The elastic constant C44, elastic constant C11 and density of 11 crystals that contain oxygen are collected here. Each value is the result of a calculation with SevenNet-l3i5+D3(BJ) in SevenNet.

| crystal | structure | C44 (GPa) | C11 (GPa) | density (g/cm³) |
|---|---|---|---|---|
| CO2 | P4_2/mnm | 7 | 6.4 | 1.70 |
| MgSnO2 | I4mm | 8 | 107.7 | 4.33 |
| Nb2Mo2O11 | R-3m | 18 | 128.6 | 3.82 |
| ScAlCu2O4 | P-3m1 | 22 | 210.8 | 4.82 |
| ZnI2O6 | P3 | 22 | 87.4 | 5.34 |
| ScTaO4 | I-4m2 | 27 | 379.2 | 6.02 |
| La3ScO6 | R3 | 43 | 221.7 | 5.94 |
| La2YScO6 | R3 | 55 | 252.8 | 5.78 |
| LaScFeBiO6 | R3 | 60 | 195.0 | 7.02 |
| YAl3O6 | R3 | 95 | 361.7 | 4.55 |
| ScAlO3 | R32 | 97 | 366.3 | 3.93 |

Crystals with a higher elastic constant C11 tend to have a higher elastic constant C44 as well. ScTaO4 and LaScFeBiO6 go against this. Although ScTaO4 has the higher elastic constant C11 of the two (379.2 GPa and 195.0 GPa), its elastic constant C44 of 27 GPa is lower than the 60 GPa of LaScFeBiO6.

The elastic constant C11 ranges from 6.4 GPa for CO2 to 379.2 GPa for ScTaO4. Splitting the table helps here. The 3 crystals that contain aluminium have a mean elastic constant C11 of 312.9 GPa, the others one of 172.3 GPa.